### Calculated band gaps for crystals that contain bromine

This table holds the band gaps of 13 crystals that contain bromine, calculated with LDA in Quantum ESPRESSO 7.5. I did not relax the structures with the method used for these numbers. They were relaxed with PBE+D3(BJ) first. Mean atomic mass is taken from the formula and is not an output of the runs.

| crystal | structure | band gap (eV) | mean atomic mass (u) |
|---|---|---|---|
| CuAu2Br2Cl | P3m1 | 0.000 | 108.79 |
| YTaBr8 | P2 | 1.341 | 90.91 |
| HfBrN | Pmmn | 2.079 | 90.80 |
| HfTiBr8 | P2 | 1.643 | 86.56 |
| CuBr2 | P4/mmm | 0.000 | 74.45 |
| MgB2Br8 | P-3m1 | 2.021 | 62.29 |
| ZrBrN | R-3m | 1.369 | 61.71 |
| MgBr2 | CdI2 type | 4.036 | 61.37 |
| LiInPBr | R3m | 0.680 | 58.16 |
| AlCuBr2Cl2 | Cm | 1.438 | 53.54 |
| Na2CuBr2Cl | P3m1 | 1.409 | 50.80 |
| TiBrO | Pmmn | 0.000 | 47.92 |
| SiPBr | Ima2 | 0.824 | 46.32 |

In this set, knowing the band gap of a crystal tells me little about its mean atomic mass.